Calculations with PBEsol in the unnamed code give the distance to the site's neighbours, density of states near the Fermi level and change in volume per atom listed below for 7 point defects in crystals that contain rhodium.

| crystal | crystal structure | defect | mean distance to neighbours (Å) | DOS within 0.4 eV of the Fermi level (states/eV per atom) | change in volume (%) |
|---|---|---|---|---|---|
| ThAlRh | P-62m | Co-doped, cell of 27 atoms | 2.6959 | 0.7 | -0.828 |
| Rh | fcc | 3.7% V | 2.6311 | 1.2 | -0.274 |
| Ti2Rh | I4/mmm | 2.78% Nb | 2.8841 | 0.6 | 0.304 |
| Cr3Rh | Pm-3n | Au-doped, cell of 32 atoms | 2.6162 | 1.4 | 0.849 |
| CrRh3 | Cu3Au type | Mo-doped, cell of 32 atoms | 2.6652 | 1.0 | 0.852 |
| CuRh2Se4 | spinel | I-doped, cell of 28 atoms | 2.6276 | 0.4 | 1.905 |
| AlRh | CsCl type | 25% Pt | 2.5948 | 0.4 | 2.411 |

The table shows a tendency for the change in volume per atom to be smaller in crystals whose distance to the site's neighbours is larger. The tendency does not hold for every pair. For Ti2Rh with 2.78% Nb, the distance to the site's neighbours is larger than for Co-doped ThAlRh (2.8841 Å and 2.6959 Å), but the change in volume per atom is larger (0.304 % and -0.828 %). Although the distance to the site's neighbours of Rh with 3.7% V (2.6311 Å) is close to that of I-doped CuRh2Se4 (2.6276 Å), their change in volume per atom differs clearly: -0.274 % against 1.905 %. Among these crystals, the change in volume per atom of AlRh with 25% Pt is the largest, at 2.411 %. That of Co-doped ThAlRh is the smallest, at -0.828 %.